Effective electron mass, band gap and volume per atom computed for crystals of space group R-3m

Calculated quantities: effective electron mass, band gap and volume per atom. Set: 8 crystals of space group R-3m. Method: PBE. Program: Quantum ESPRESSO 7.5. Mean atomic mass is listed for reference. It is determined by the formula and not by the calculations.

```
crystal,electron mass (mₑ),band gap (eV),mean atomic mass (u),volume per atom (Å³)
LiSbTe2,0.148,0.720,95.97,28.76
Ca2SbF,0.320,0.919,55.23,25.25
GaP,0.261,0.807,50.35,20.99
TaAgN2,0.347,0.845,79.21,13.67
NaLiSb2F12,0.981,4.664,31.34,17.56
Mg3Zn2O5,0.310,2.272,28.37,9.84
CuSbF4,1.094,0.926,43.55,14.22
KBiO2,0.352,0.954,70.02,17.91
```

On the whole, band gap decreases as mean atomic mass increases. Entries with a higher mean atomic mass mostly show a smaller band gap. The tendency does not hold for KBiO2 compared with GaP. Although the mean atomic mass of KBiO2 is higher (70.02 u against 50.35 u), its band gap, 0.954 eV, is larger than the 0.807 eV of GaP. The largest band gap in the table belongs to NaLiSb2F12 (4.664 eV), the smallest to LiSbTe2 (0.720 eV).

With PBE, calculated volumes usually exceed measured ones slightly, which makes the densities slightly too low.